The table below lists the volume per atom and formation energy of 8 crystals of space group F-43m, as calculated with PBE in VASP 6.6.1. The mean atomic mass is not a result of the calculations but follows directly from the chemical formula.

| crystal | volume per atom (Å³) | formation energy (eV/atom) | mean atomic mass (u) |
|---|---|---|---|
| MnCo21MoB6 | 9.8 | −0.193 | 50.12 |
| VFe21WC6 | 9.9 | −0.010 | 51.02 |
| SrCaHfRuO6 | 13.0 | −2.552 | 50.33 |
| ZnSnN2 | 14.1 | 0.155 | 53.03 |
| YCu4Au | 15.2 | −0.342 | 90.01 |
| Dy4MgCo | 25.8 | −0.155 | 122.21 |
| Tb4MgCo | 26.1 | −0.144 | 119.83 |
| AlGa6InSb8 | 30.8 | −0.146 | 95.89 |

The highest formation energy in the table is found for ZnSnN2, at 0.155 eV/atom, and the lowest formation energy for SrCaHfRuO6, at −2.552 eV/atom. The mean atomic mass and the formation energy appear to vary independently of each other in this set. If VFe21WC6 is compared with SrCaHfRuO6, the values of mean atomic mass, 51.02 u and 50.33 u, are seen to be close, while those of formation energy, −0.010 eV/atom and −2.552 eV/atom, are not.